### Calculated density, longitudinal speed of sound, Poisson's ratio and Debye temperature of crystals that contain magnesium

For 8 crystals that contain magnesium, the density, longitudinal speed of sound, Poisson's ratio and Debye temperature were calculated with SevenNet-l3i5 using SevenNet, and the results are collected in the table below.

| crystal | structure | density (g/cm³) | longitudinal speed of sound (km/s) | Poisson's ratio | elastic Debye temperature (K) |
|---|---|---|---|---|---|
| Mg2Si2GeO8 | C2/m | 3.6 | 7.5 | 0.2324 | 656.4 |
| MgZn4CdO6 | Cm | 5.2 | 5.6 | 0.3671 | 368.2 |
| MgZnSi2O6 | Cm | 4.1 | 7.4 | 0.3619 | 536.5 |
| MgSc4ZnO8 | F-43m | 3.9 | 7.7 | 0.2928 | 604.6 |
| MgAu | CsCl type | 10.1 | 3.1 | 0.4486 | 121.9 |
| Mg3Al2O6 | R3m | 3.1 | 8.5 | 0.3453 | 627.4 |
| MgSnPb4S6 | P2/m | 6.4 | 3.7 | 0.3021 | 225.0 |
| MgZnGe2O6 | C2/c | 4.7 | 4.8 | 0.2360 | 413.0 |

At 10.1 g/cm³, the density of MgAu is the highest in the set. At the other end, Mg3Al2O6 has a density of 3.1 g/cm³. The Debye temperature and the density broadly move in opposite directions: crystals with a higher Debye temperature mostly show a lower density. Compare Mg2Si2GeO8 with Mg3Al2O6: the former has the higher Debye temperature, at 656.4 K against 627.4 K, but its density of 3.6 g/cm³ is higher than the 3.1 g/cm³ of Mg3Al2O6.